### Density of states near the Fermi level and distance to the site's neighbours of point defects in crystals that contain iridium

Below are the density of states near the Fermi level and distance to the site's neighbours of 10 point defects in crystals that contain iridium. The values are results of r2SCAN calculations carried out with VASP.

```
crystal   crystal structure                      defect  DOS within 0.4 eV of the Fermi level (states/eV per atom)  mean distance to neighbours (Å)
Ir3WO8                  R-3                     12.5% N                                                       0.18                            1.909
Pt3IrSi4                 Pm                    6.25% Ga                                                       0.20                            2.632
NbIr3            Cu3Au type                    8.33% Co                                                       0.41                            2.718
IrRuO4              P-42_1m  Al-doped, cell of 24 atoms                                                       0.45                            1.911
IrO2               P4_2/mnm   N-doped, cell of 24 atoms                                                       0.45                            1.927
Ir                      fcc  Mo-doped, cell of 27 atoms                                                       0.80                            2.697
V3Ir                  Pm-3n                      25% Pt                                                       0.84                            2.680
SrIr2           cubic Laves  Ni-doped, cell of 24 atoms                                                       0.85                            2.710
Ir5Ru3                 Amm2                    16.7% Cu                                                       0.94                            2.705
Zr2Ir                I4/mcm  Ag-doped, cell of 24 atoms                                                       1.06                            2.875
```

- The distance to the site's neighbours and the density of states near the Fermi level tend to increase together: crystals with a larger distance to the site's neighbours mostly have a higher density of states near the Fermi level.
- NbIr3 with 8.33% Co has a larger distance to the site's neighbours than V3Ir with 25% Pt (2.718 Å against 2.680 Å), but its density of states near the Fermi level is lower (0.41 states/eV per atom against 0.84 states/eV per atom).
- For NbIr3 with 8.33% Co and Ir5Ru3 with 16.7% Cu, the distance to the site's neighbours is nearly the same (2.718 Å, 2.705 Å), whereas the density of states near the Fermi level is 0.41 states/eV per atom for NbIr3 with 8.33% Co and 0.94 states/eV per atom for Ir5Ru3 with 16.7% Cu.
- With 2.875 Å, Ag-doped Zr2Ir has the largest distance to the site's neighbours in the table, while Ir3WO8 with 12.5% N has the smallest, 1.909 Å.
- The mean distance to the site's neighbours is 1.916 Å for the 3 crystals that contain oxygen and 2.717 Å for all other crystals in the table.